### Computed maximum atomic spin moment and band gap for crystals that contain chlorine

For 19 crystals that contain chlorine, I ran r2SCAN+rVV10 calculations in VASP and collected the maximum atomic spin moment and band gap in the table below.

| crystal | structure | max. spin moment of an atom (μB) | band gap (eV) |
|---|---|---|---|
| Re2Cl5O4 | P1 | 0.78 | 1.143 |
| TiCl3 | R-3 | 0.86 | 0.000 |
| Re2S4Cl5 | P1 | 0.87 | 1.037 |
| ReCl6 | R-3 | 0.93 | 0.000 |
| Re2Se4Cl5 | P1 | 0.94 | 0.785 |
| NiIClO8 | R3 | 1.69 | 2.122 |
| VCl3 | R-3 | 1.87 | 0.499 |
| Cu2ReCl6 | R-3 | 2.35 | 0.810 |
| Ag2ReCl6 | R-3 | 2.44 | 1.300 |
| CoCl2 | fluorite | 2.61 | 1.624 |
| CoCl2 | CdI2 type | 2.62 | 1.478 |
| CoCl2 | R-3m | 2.62 | 1.490 |
| CrClO | Pmmn | 2.91 | 1.450 |
| CrCl3 | R-3 | 2.96 | 2.352 |
| FeCl2 | C2/m | 3.59 | 0.454 |
| FeCl2 | CdI2 type | 3.61 | 0.000 |
| FeCl2 | R-3m | 3.61 | 0.000 |
| MnCl3 | R-3 | 3.88 | 0.000 |
| FeCl3 | R-3 | 3.99 | 1.173 |

Re2Cl5O4 sits at the low end with a maximum atomic spin moment of 0.78 μB, and FeCl3 at the high end with 3.99 μB. In this table the maximum atomic spin moment and the band gap show no clear relation. A close match in maximum atomic spin moment does not mean a close band gap. TiCl3 and Re2S4Cl5 have 0.86 μB and 0.87 μB, but 0.000 eV and 1.037 eV.